For 9 crystals of three elements, the minimum direct gap, formation energy and volume per atom were calculated with the unnamed plane-wave code at the PBE level. The results are given in the table.

| crystal | structure | minimum direct gap (eV) | formation energy (eV/atom) | volume per atom (Å³) |
|---|---|---|---|---|
| TiNiGe | half-Heusler | 1.378 | −0.69 | 15.2 |
| Sc4AlN5 | C2/m | 1.336 | −1.69 | 10.9 |
| MgPbS2 | I4/mcm | 0.167 | −0.83 | 22.3 |
| YScO3 | I4/mcm | 3.064 | −3.34 | 12.6 |
| HfSi4C5 | R3m | 1.274 | −0.14 | 11.5 |
| SbAsO4 | Pnna | 1.923 | −1.19 | 13.2 |
| CsTlCl3 | Fm-3m | 1.563 | −1.37 | 36.5 |
| SrCd2P2 | P-3m1 | 0.714 | −0.62 | 24.3 |
| Zr4HfO10 | I4/m | 3.627 | −3.35 | 11.1 |

The formation energy and the minimum direct gap are found to change in opposite directions in most cases. A departure from this tendency is seen for HfSi4C5 and MgPbS2. Although the formation energy of HfSi4C5 (−0.14 eV/atom) is higher than that of MgPbS2 (−0.83 eV/atom), its minimum direct gap is larger, at 1.274 eV against 0.167 eV. An exception is likewise recorded for SbAsO4 relative to Sc4AlN5. The higher formation energy belongs to SbAsO4, at −1.19 eV/atom against −1.69 eV/atom, yet a minimum direct gap of 1.923 eV is obtained for SbAsO4, which is larger than the 1.336 eV of Sc4AlN5.